Computed density, shear modulus and mean nearest-neighbour distance for crystals of four elements

The following table gives density, shear modulus and mean nearest-neighbour distance for 12 crystals of four elements. The values were obtained with PET-MAD-S 1.6, as implemented in UPET. The mean atomic mass is not a calculated result but follows directly from the formula.

| crystal | structure | density (g/cm³) | mean atomic mass (u) | shear modulus (GPa) | mean nearest-neighbour distance (Å) |
|---|---|---|---|---|---|
| AlGa2InSb4 | Cm | 5.22 | 96.0 | 26.50 | 2.683 |
| Hf4TaNb2C7 | Cm | 11.68 | 83.2 | 172.16 | 2.255 |
| Cs2AuSbCl6 | P4/mmm | 4.14 | 79.7 | 10.01 | 2.815 |
| Sb2AsNF | C2/m | 5.53 | 70.3 | 13.42 | 2.139 |
| Ca3Ag3As2P | P-6 | 5.53 | 69.4 | 40.52 | 2.800 |
| Zr3HfCN3 | Amm2 | 8.57 | 63.3 | 149.65 | 2.281 |
| Na4AuBiS4 | C2/m | 4.25 | 62.6 | 9.67 | 2.669 |
| Ga6As3P2N | Cm | 5.03 | 59.9 | 48.59 | 2.251 |
| Hf2TiWO8 | C2/m | 8.43 | 59.7 | 79.16 | 1.995 |
| Al2GaBAs4 | P-42m | 4.43 | 54.3 | 53.35 | 2.268 |
| Hf2SiGe3N8 | Pm | 6.33 | 51.1 | 30.74 | 1.835 |
| KTiTlF6 | P3m1 | 4.90 | 45.0 | 14.81 | 2.091 |

In this set, Na4AuBiS4 has the lowest shear modulus, 9.67 GPa, and Hf4TaNb2C7 the highest, 172.16 GPa. The shear modulus and the density tend to rise together: a higher shear modulus usually comes with a higher density. Al2GaBAs4 does not follow this tendency: its shear modulus is higher than that of Sb2AsNF (53.35 GPa compared with 13.42 GPa), yet its density is lower (4.43 g/cm³ compared with 5.53 g/cm³).